The band gaps of crystals that contain caesium from calculation

Gathered in the table are 10 crystals that contain caesium, together with their band gaps as calculated with ABINIT 10.8.3 using WC. The geometries entering these calculations stem from an earlier relaxation with r2SCAN. Mean atomic masses are included for reference and follow from the formulas rather than from any calculation.

| crystal | structure | mean atomic mass (u) | band gap (eV) |
|---|---|---|---|
| CsKGe2I6 | R3m | 108 | 1.000 |
| Cs2TeI6 | Fm-3m | 128 | 1.251 |
| CsGeI3 | R3m | 117 | 0.939 |
| Cs2Mg2SbP | P4mm | 78 | 1.007 |
| CsBiF4 | R-3m | 70 | 4.603 |
| CsAu3S2 | P-3m1 | 131 | 2.015 |
| CsBe4P3 | P4/mmm | 33 | 0.767 |
| Cs2SnCl6 | Fm-3m | 66 | 2.655 |
| CsCdBr3 | cubic perovskite | 97 | 0.620 |
| CsLi3S2 | P-3m1 | 36 | 2.616 |

The band gap spans the range from 0.620 eV for CsCdBr3 to 4.603 eV for CsBiF4. The mean atomic masses do not follow the band gaps in any recognisable way across these crystals.